The following table gathers 11 crystals that contain beryllium, together with their density and volume per atom as calculated at the PBE level in VASP 6.6.1. The column with the mean atomic mass is derived from the formula and does not come from the calculations.

| crystal | density (g/cm³) | volume per atom (Å³) | mean atomic mass (u) |
|---|---|---|---|
| BeB (WC type) | 2.13 | 7.7 | 10 |
| Be3Se (I4/mmm) | 3.49 | 12.6 | 27 |
| ZnBe2Se3 (Cm) | 4.56 | 19.4 | 53 |
| BeTe (P4mm) | 5.40 | 21.0 | 68 |
| Zn2BeSe3 (I-4m2) | 4.87 | 21.4 | 63 |
| Zn2BeTeS2 (P4/mmm) | 4.08 | 22.5 | 55 |
| BeRuSe3 (cubic perovskite) | 5.03 | 22.9 | 69 |
| Y2Be2N (P4/mmm) | 2.84 | 24.6 | 42 |
| Be2CdTe3 (Imm2) | 5.35 | 26.6 | 86 |
| ZnBe3Se4 (F-43m) | 2.89 | 29.3 | 51 |
| K3Be (P-6m2) | 0.95 | 55.4 | 32 |

The density ranges from 0.95 g/cm³ for K3Be up to 5.40 g/cm³ for BeTe. Crystals with a higher density tend to have a higher mean atomic mass as well. You can see an exception in Be3Se and Y2Be2N: Be3Se has the higher density of the two, 3.49 g/cm³ compared with 2.84 g/cm³, and still its mean atomic mass (27 u) is lower than that of Y2Be2N (42 u). It may seem surprising that Y2Be2N is less dense than Be3Se while having heavier atoms. The explanation is the volume per atom, which is 24.6 Å³ for Y2Be2N and only 12.6 Å³ for Be3Se. Density is mass over volume per atom, and the extra room more than makes up for the heavier atoms.